### Elastic constant C13, density and Young's modulus of crystals of space group R3m

Calculated elastic constant C13, density and Young's modulus are given for 6 crystals of space group R3m. The calculations were done with PBEsol in GPAW.

```
crystal,C13 (GPa),density (g/cm³),Young's modulus (GPa)
Ga2CS,39.99,4.7,136.8
CuAuI2,38.42,7.2,26.3
MgSnSeS,47.43,4.8,80.8
Zn2SeS,42.06,4.8,82.4
GaAlSb2,28.13,4.9,76.1
Hg2TeSe,32.20,8.0,37.2
```

In most cases, a higher Young's modulus goes with a lower density. Exceptions may occur. One exception is Hg2TeSe compared with CuAuI2: Hg2TeSe has the higher Young's modulus of the two (37.2 GPa against 26.3 GPa), yet its density is higher (8.0 g/cm³ against 7.2 g/cm³).

At the top of the range in density stands Hg2TeSe, with 8.0 g/cm³. At the bottom stands Ga2CS, with 4.7 g/cm³. If only the 3 crystals that contain sulfur are taken, the mean density is 4.8 g/cm³. For the others, the mean is 6.7 g/cm³.